**Table: maximum atomic spin moments of crystals that contain iron**

Runs in VASP 6.6.1 with LAK gave the maximum atomic spin moments of the 10 crystals that contain iron listed in the table. Before these runs, the structures had been relaxed using PBEsol. Mean atomic masses were taken from the formulas, not from the calculations.

| crystal | mean atomic mass (u) | max. spin moment of an atom (μB) |
|---|---|---|
| Fe2SbAs (Amm2) | 77.1 | 2.33 |
| Mg3FeSi2O8 (Pmc2_1) | 22.4 | 3.67 |
| TaFeSe2O2 (P2/m) | 71.1 | 3.53 |
| Fe3Pt2Re3 (Amm2) | 139.5 | 2.85 |
| FeAs (Pnma) | 65.4 | 1.93 |
| Fe3Ni5 (Amm2) | 57.6 | 2.96 |
| Cr3Fe2S8 (R3m) | 40.3 | 3.53 |
| Cr3Fe2O8 (R3m) | 30.4 | 3.95 |
| MnFeNi2 (Pmmm) | 57.0 | 3.57 |
| Fe3Ni (C2/m) | 56.6 | 2.83 |

The maximum atomic spin moment was largest for Cr3Fe2O8 (3.95 μB) and smallest for FeAs (1.93 μB). Crystals with a larger maximum atomic spin moment mostly had a lower mean atomic mass. One case ran the other way: TaFeSe2O2, with the larger maximum atomic spin moment (3.53 μB against 2.83 μB for Fe3Ni), had a mean atomic mass of 71.1 u, higher than the 56.6 u of Fe3Ni. The maximum atomic spin moment of Fe3Pt2Re3 (2.85 μB) was close to that of Fe3Ni (2.83 μB). Their mean atomic mass still differed clearly, at 139.5 u against 56.6 u.